Comparing crystals with the rock-salt structure by minimum direct gap and lattice parameter a

The table below lists the minimum direct gap and lattice parameter a of 10 crystals with the rock-salt structure, all calculated with LAK in VASP.

| crystal | minimum direct gap (eV) | a (Å) |
|---|---|---|
| RbI | 4.31 | 7.3650 |
| CsBr | 4.70 | 7.2798 |
| NaI | 4.54 | 6.4789 |
| PbSe | 1.16 | 6.3049 |
| CsF | 6.05 | 6.0083 |
| NaCl | 6.24 | 5.5473 |
| MgS | 5.21 | 5.2068 |
| LiCl | 7.76 | 5.1062 |
| MgO | 5.95 | 4.2032 |
| AlN | 6.95 | 4.0387 |

Crystals with a larger minimum direct gap tend to have a smaller lattice parameter a, though not in every case. Compare CsBr with PbSe. CsBr has a larger minimum direct gap, 4.70 eV against 1.16 eV, and still its lattice parameter a, at 7.2798 Å, is larger than that of PbSe, at 6.3049 Å. The same thing happens with CsF and MgS. With 6.05 eV, CsF has the larger minimum direct gap of the two (MgS has 5.21 eV), and still its lattice parameter a is larger, at 6.0083 Å against 5.2068 Å for MgS. Although the minimum direct gap of CsF (6.05 eV) is close to that of MgO (5.95 eV), the two differ clearly in lattice parameter a: 6.0083 Å for CsF, 4.2032 Å for MgO.